Table of band gap, effective electron mass and volume per atom for crystals of space group Pmn2_1

The following band gap, effective electron mass and volume per atom of 6 crystals of space group Pmn2_1 were calculated with CP2K 2026.2 at the PBE level.

\begin{tabular}{lrrr}
\hline
crystal & band gap (eV) & electron mass (mₑ) & volume per atom (Å³) \\
\hline
AlInAs2 & 0.3 & 0.039 & 26.6 \\
Ca6AsPN2 & 1.1 & 0.418 & 21.5 \\
HfGeO4 & 1.7 & 0.350 & 11.2 \\
AlGaO3 & 2.3 & 0.387 & 14.6 \\
LiAgCl2 & 2.3 & 0.435 & 24.3 \\
ZrTiO4 & 3.2 & 0.970 & 19.3 \\
\hline
\end{tabular}

Among these crystals, the largest band gap belongs to ZrTiO4 and the smallest band gap to AlInAs2. As a rule, though not strictly, band gaps and effective electron masses rise together in this table. The tendency does not hold for HfGeO4 and Ca6AsPN2. With a larger band gap (1.7 eV against 1.1 eV), HfGeO4 still has a smaller effective electron mass (0.350 mₑ against 0.418 mₑ).